### Results for point defects in crystals that contain tungsten: density of states near the Fermi level and defect formation energy

The following 13 point defects in crystals that contain tungsten are shown with density of states near the Fermi level and defect formation energy. The calculations used PBEsol and were run in the unnamed plane-wave code.

```
crystal    crystal structure                                                                defect  DOS within 0.4 eV of the Fermi level (states/eV per atom)  defect formation energy (eV)
Ta3W2                   Fmmm                                           W vacancy, cell of 34 atoms                                                       0.93                          4.06
Ta8W                  I4/mmm                                      H interstitial, cell of 28 atoms                                                       1.09                         -0.49
TaW5Mo2                   Pm              W vacancy (next to 1 Mo, 1 Ta and 6 W), cell of 31 atoms                                                       0.53                          3.99
Zr3WMo2N6                 R3                     Mo-on-Zr antisite (site 2 of 3), cell of 36 atoms                                                       0.31                          2.08
W2B                   I4/mcm                                           W vacancy, cell of 23 atoms                                                       0.49                          2.41
SrW4O12                Im-3m                                      O interstitial, cell of 35 atoms                                                       0.37                          4.33
NbW2S6                     –             S vacancy (next to 1 Nb and 2 W), sheet, cell of 26 atoms                                                       0.42                          3.22
W5Ge3               P6_3/mcm                                          Ge vacancy, cell of 31 atoms                                                       0.65                          1.23
WMoC                P2_12_12                                           W vacancy, cell of 23 atoms                                                       0.50                          2.56
W2Mo               CdI2 type                                          Mo vacancy, cell of 26 atoms                                                       0.54                          3.38
WB4                     Immm  B vacancy, +1.5% biaxial strain in the (001) plane, cell of 39 atoms                                                       0.18                          2.33
WSiC2                    R3m                                     C-on-W antisite, cell of 28 atoms                                                       0.38                          2.16
TaW7N8                    Pm                             N vacancy (site 8 of 8), cell of 31 atoms                                                       0.42                          0.74
```

The density of states near the Fermi level ranges from 0.18 states/eV per atom for the B vacancy in WB4 to 1.09 states/eV per atom for the H interstitial in Ta8W. The defect formation energy does not follow the density of states near the Fermi level in any clear way. The mean density of states near the Fermi level is 0.74 states/eV per atom for the 4 crystals that contain tantalum and 0.43 states/eV per atom for the rest. Each defect is neutral. Its energy assumes atoms are exchanged with the pure elements.